**Lattice parameter b and lattice parameter a for a set of crystals of space group Pmn2_1**

For 7 crystals of space group Pmn2_1, the following table gives the lattice parameter b and lattice parameter a as calculated with optB86b-vdW in VASP. Calculations of this kind do not show whether all of these crystals can be made, and some of them exist only on paper.

| crystal | b (Å) | a (Å) |
|---|---|---|
| TiPtSiGe | 5.63 | 3.656 |
| PdPtSiGe | 5.79 | 3.588 |
| NiPtSiGe | 5.50 | 3.564 |
| NiPdGe2 | 5.61 | 3.551 |
| PbO | 6.02 | 3.519 |
| SnO | 5.83 | 3.358 |
| CoPtSiGe | 5.37 | 3.517 |

The lattice parameter a ranges from 3.358 Å for SnO to 3.656 Å for TiPtSiGe. We find no clear connection between the lattice parameter a and the lattice parameter b of these crystals. The 4 crystals that contain silicon have a mean lattice parameter a of 3.581 Å, the others a mean of 3.476 Å.